The elastic constant C44, elastic constant C33 and minimum optical phonon frequency shown below for 11 crystals that contain zinc were calculated with PET-OMat-S, with every run done in UPET.

| crystal | structure | C44 (GPa) | C33 (GPa) | min. optical phonon at Γ (cm⁻¹) |
|---|---|---|---|---|
| Zn2Al3 | P-3m1 | 2 | 49.8 | 74 |
| Mg10ZnPb | P-62m | 11 | 51.2 | 46 |
| ZnSnAs2 | I-42d | 37 | 75.9 | 57 |
| SrZnGaPt | R3m | 15 | 76.7 | 76 |
| Y2ZnPdSn4 | P4/mmm | 29 | 95.7 | 43 |
| Zn2TeS | R3m | 19 | 99.2 | 45 |
| Zn2SeS | P3m1 | 25 | 120.4 | 62 |
| Zn5CdSeS5 | P3m1 | 25 | 123.7 | 34 |
| ZnAl4As4Se | R3m | 33 | 129.5 | 46 |
| Zn2AlCu3 | P4/mmm | 87 | 133.9 | 104 |
| Zn2BeSeS2 | P3m1 | 30 | 147.7 | 55 |

At the two ends of the minimum optical phonon frequency range stand Zn2AlCu3, at the top with 104 cm⁻¹, and Zn5CdSeS5, at the bottom with 34 cm⁻¹. Set against the minimum optical phonon frequency, the elastic constant C33 of these crystals shows no evident trend. Averaged over the 3 crystals that contain aluminium, the minimum optical phonon frequency is 75 cm⁻¹. For the remaining crystals the mean is 52 cm⁻¹.